### Calculated band gaps of crystals that contain oxygen

Here we look at 18 crystals that contain oxygen. Their band gaps, as listed below, are results of calculations with B3PW91, performed in PySCF 2.15.1. The crystal structures used here had previously been relaxed with PBEsol. Unlike the other columns, the mean atomic mass does not come from the calculations but from the formula of each crystal.

\begin{tabular}{lrr}
\hline
crystal & band gap (eV) & mean atomic mass (u) \\
\hline
WO3 (ReO3 type) & 1.9 & 58 \\
SnO2 (rutile) & 2.7 & 50 \\
TiSiO4 (Cmmm) & 2.9 & 23 \\
SnPbO3 (cubic perovskite) & 3.0 & 75 \\
KNbO3 (cubic perovskite) & 3.0 & 36 \\
PbTiO3 (P4mm) & 3.1 & 61 \\
KNbO3 (P4mm) & 3.1 & 36 \\
TiGeO3 (P4mm) & 3.2 & 34 \\
GeO2 (rutile) & 3.5 & 35 \\
BaTiO3 (P4mm) & 3.5 & 47 \\
TiSnO4 (Cmmm) & 3.5 & 38 \\
KNbO3 (Amm2) & 3.7 & 36 \\
HfTiO4 (Cmmm) & 3.9 & 48 \\
BaO (NiAs type) & 4.0 & 77 \\
SrO (NiAs type) & 4.9 & 52 \\
SrHfO3 (cubic perovskite) & 5.7 & 63 \\
CaHfO3 (cubic perovskite) & 5.7 & 53 \\
SiO2 (rutile) & 7.5 & 20 \\
\hline
\end{tabular}

- Of the crystals in the table, SiO2 has the largest band gap, 7.5 eV, and WO3 has the smallest, 1.9 eV.
- The mean atomic mass does not follow the band gap in any clear way here.
- In the series SiO2 7.5 eV, GeO2 3.5 eV, SnO2 2.7 eV, a single element is replaced by the next one down its group, and each replacement lowers the band gap.